### Hafnium vacancies in crystals that contain oxygen: computed maximum shift of a host atom and outward shift of the neighbours

The table below covers 7 hafnium vacancies in crystals that contain oxygen. Its columns give the maximum shift of a host atom and outward shift of the neighbours. None of these values was measured. They come from SevenNet-l3i5+D3(BJ) calculations in SevenNet.

```
crystal    crystal structure                                      defect  max. shift of a host atom (Å)  mean outward shift of neighbours (Å)
LaHf2AgO6             Pmn2_1                Hf vacancy, cell of 39 atoms                            0.9                                 0.144
Hf2VAlO8                 I-4  Hf vacancy (site 1 of 2), cell of 23 atoms                            0.5                                 0.177
ZrHf2TiO8                 Pm  Hf vacancy (site 1 of 2), cell of 23 atoms                            0.5                                 0.181
HfO2                I4_1/amd                Hf vacancy, cell of 29 atoms                            0.3                                 0.157
ZrHfO4                P2_1/m                Hf vacancy, cell of 23 atoms                            0.2                                 0.117
HfSiO4              I4_1/amd                Hf vacancy, cell of 35 atoms                            0.2                                 0.128
HfSnO4                  Cmmm                Hf vacancy, cell of 23 atoms                            0.1                                 0.126
```

Crystals with a larger maximum shift of a host atom tend to have a larger outward shift of the neighbours as well. The tendency does not always hold. For the Hf vacancy in LaHf2AgO6 the maximum shift of a host atom is 0.9 Å, for the Hf vacancy in Hf2VAlO8 it is 0.5 Å. The outward shift of the neighbours of the Hf vacancy in LaHf2AgO6 is 0.144 Å, which is smaller than the 0.177 Å of the Hf vacancy in Hf2VAlO8. The Hf vacancy in ZrHf2TiO8 has the largest outward shift of the neighbours in the table, at 0.181 Å. The Hf vacancy in ZrHfO4 has the smallest outward shift of the neighbours, at 0.117 Å.